Table of volume per atom, maximum zone-centre phonon frequency without LO shift and elastic constant C11 for crystals of space group Fm-3m

The table lists the volume per atom, maximum zone-centre phonon frequency without LO shift and elastic constant C11 of 11 crystals of space group Fm-3m, as calculated with SevenNet-l3i5 in SevenNet 0.13.0. The mean atomic mass is not a calculated result. It follows directly from the chemical formula.

| crystal | volume per atom (Å³) | max. phonon at Γ, no LO shift (cm⁻¹) | C11 (GPa) | mean atomic mass (u) |
|---|---|---|---|---|
| TiPd7 | 15.36 | 237.40 | 234 | 99 |
| Ba2ScZrO6 | 15.19 | 720.02 | 236 | 51 |
| HfTaF6 | 18.20 | 511.92 | 273 | 59 |
| LaAl2BiO6 | 11.00 | 748.07 | 293 | 50 |
| TiSnPb2O6 | 13.31 | 761.08 | 260 | 68 |
| HfTiPb2O6 | 13.38 | 802.34 | 292 | 74 |
| Y6Al2N | 24.27 | 351.97 | 95 | 67 |
| CaTi2GeO6 | 11.73 | 889.78 | 346 | 30 |
| TaNbAg2O6 | 12.90 | 921.38 | 385 | 59 |
| LaLuAl2O6 | 10.53 | 792.53 | 324 | 46 |
| Cs2AuPtO6 | 15.56 | 428.52 | 3 | 75 |

Where the elastic constant C11 is higher, the maximum zone-centre phonon frequency without LO shift is usually higher too. Not all crystals follow this pattern. For TiPd7, the elastic constant C11 is 234 GPa and thus higher than the 3 GPa of Cs2AuPtO6, while the maximum zone-centre phonon frequency without LO shift of TiPd7 (237.40 cm⁻¹) is lower than that of Cs2AuPtO6 (428.52 cm⁻¹).